### Crystals that contain arsenic compared by band gaps

Calculations with PBEsol+D3(BJ)+SOC, run in GPAW, provide the band gaps of the 8 crystals that contain arsenic in the table below. PBEsol provides the relaxed crystal structures that these calculations start from. The mean atomic mass in the table follows from the formula rather than from the calculations.

| crystal | structure | band gap (eV) | mean atomic mass (u) |
|---|---|---|---|
| Al4SbAs3 | P-43m | 0.484 | 56.8 |
| Ga2AsP | Cm | 0.862 | 61.3 |
| B4SbAs3 | P-43m | 0.822 | 48.7 |
| AlAs | zinc blende | 1.228 | 51.0 |
| In4SbAs3 | P-43m | 0.000 | 100.7 |
| Ga4SbAs3 | P-43m | 0.000 | 78.2 |
| InAs | rock salt | 0.000 | 94.9 |
| Al4SbAs2P | Cm | 0.692 | 51.3 |

When we move to crystals whose band gap is larger, the mean atomic mass mostly becomes lower. Ga2AsP runs against this tendency: its band gap is larger than that of Al4SbAs2P (0.862 eV against 0.692 eV), yet its mean atomic mass is higher (61.3 u against 51.3 u).